None of the values in this table are measured. The gap between filled and empty levels, maximum shift of a host atom and outward shift of the neighbours of these 8 point defects in crystals that contain gallium come from PBEsol calculations carried out in GPAW 26.7.0.

\begin{tabular}{lrrrrr}
\hline
crystal & crystal structure & defect & gap between filled and empty levels (eV) & max. shift of a host atom (Å) & mean outward shift of neighbours (Å) \\
\hline
AlGa4As5 & R3m & As vacancy (site 2 of 5), cell of 29 atoms & 0.000 & 0.7 & -0.220 \\
Al3GaBiSb3 & Pmm2 & Sb-on-Bi antisite, cell of 32 atoms & 0.513 & 0.1 & -0.055 \\
AlGa6SbAs6 & Cm & Al-on-Ga antisite (site 1 of 6), cell of 28 atoms & 0.402 & 0.0 & -0.002 \\
AlGa3Sb3As & R3m & Sb-on-As antisite, cell of 32 atoms & 0.209 & 0.1 & 0.116 \\
Zn2GaCuSe4 & I-42m & Ga vacancy, cell of 31 atoms & 0.000 & 0.2 & -0.153 \\
AgGaS2 & I-42d & Ag vacancy, cell of 31 atoms & 0.000 & 0.2 & -0.153 \\
AlGa2As3 & Imm2 & As-on-Ga antisite, −1\% biaxial strain in the (001) plane, cell of 30 atoms & 0.439 & 0.1 & 0.123 \\
Ga2Se3 & Cc & Ga vacancy (site 2 of 2), cell of 29 atoms & 0.000 & 1.0 & -0.339 \\
\hline
\end{tabular}

A larger maximum shift of a host atom usually goes with a smaller gap between filled and empty levels in this table. This is a tendency, and it has exceptions. A counterexample is the Sb-on-Bi antisite in Al3GaBiSb3, which has a larger maximum shift of a host atom than the Al-on-Ga antisite in AlGa6SbAs6 (0.1 Å against 0.0 Å) and still a gap between filled and empty levels that is larger (0.513 eV against 0.402 eV). Averaged over the 5 crystals that contain aluminium, the gap between filled and empty levels is 0.313 eV, compared with 0.000 eV for the remaining ones.